For 11 point defects in crystals that contain aluminium I computed the maximum gap near the Fermi level and defect formation energy with PBE in VASP, and the results are collected in the table below.

| crystal | crystal structure | defect | max. gap near the Fermi level (eV) | defect formation energy (eV) |
|---|---|---|---|---|
| Al3Ga2InN6 | P3m1 | Al-on-In antisite, cell of 48 atoms | 1.8 | -3.69 |
| AlGaIn2N4 | Pm | In-on-Ga antisite, cell of 32 atoms | 0.8 | 1.33 |
| AlAs | wurtzite | Cu interstitial, cell of 37 atoms | 0.4 | 1.78 |
| AlGaO3 | R32 | Ga-on-Al antisite, cell of 40 atoms | 3.7 | 3.05 |
| AlGa4P5 | Cm | P vacancy (site 4 of 5), cell of 29 atoms | 0.9 | 3.49 |
| Al2O3 | Pbcn | Al vacancy, cell of 39 atoms | 4.9 | 3.75 |
| Al5AsP4 | I-4 | Al-on-As antisite, cell of 40 atoms | 0.4 | 3.93 |
| Al2In2AsP3 | Amm2 | Al vacancy (next to 2 As and 2 P), cell of 31 atoms | 1.0 | 4.17 |
| Al3InO6 | R3 | O vacancy (4-fold site), cell of 39 atoms | 2.6 | 4.51 |
| La2ScAlO6 | R-3 | O vacancy, cell of 29 atoms | 2.0 | 6.20 |
| InAlN2 | R3m | Al vacancy, cell of 27 atoms | 0.6 | 8.18 |

The mean maximum gap near the Fermi level is 3.3 eV over the 4 crystals that contain oxygen and 0.8 eV over the others. In this table the defect formation energy and the maximum gap near the Fermi level show no clear relation to each other.

For all of these, the defects are neutral and the energies are referenced to atoms exchanged with the pure elements.